# The band gaps of crystals of four elements

Calculations with PBE+U in GPAW yield the band gaps for 8 crystals of four elements. These values make up the table. The structures used here come from an earlier relaxation with PBEsol. The mean atomic mass in the table comes from the chemical formula, not from the calculations.

\begin{tabular}{lrr}
\hline
crystal & band gap (eV) & mean atomic mass (u) \\
\hline
GaCuW2O8 (P2) & 0.93 & 52.41 \\
Sr2VSbO6 (Fm-3m) & 0.00 & 44.39 \\
BaY2PtO5 (Immm) & 0.00 & 65.58 \\
Li2VMn3O8 (R-3m) & 0.00 & 25.54 \\
Cd2GeSnO6 (R3) & 0.84 & 51.22 \\
ZnCoSO (P3m1) & 0.39 & 43.09 \\
CdFeSO (R3m) & 0.00 & 54.08 \\
BaZrCo2O6 (P4/mmm) & 0.88 & 44.24 \\
\hline
\end{tabular}

The band gap and the mean atomic mass show no clear relation in this table. A calculation of this kind does not prove that a crystal can be made. Some of the crystals here exist only on paper.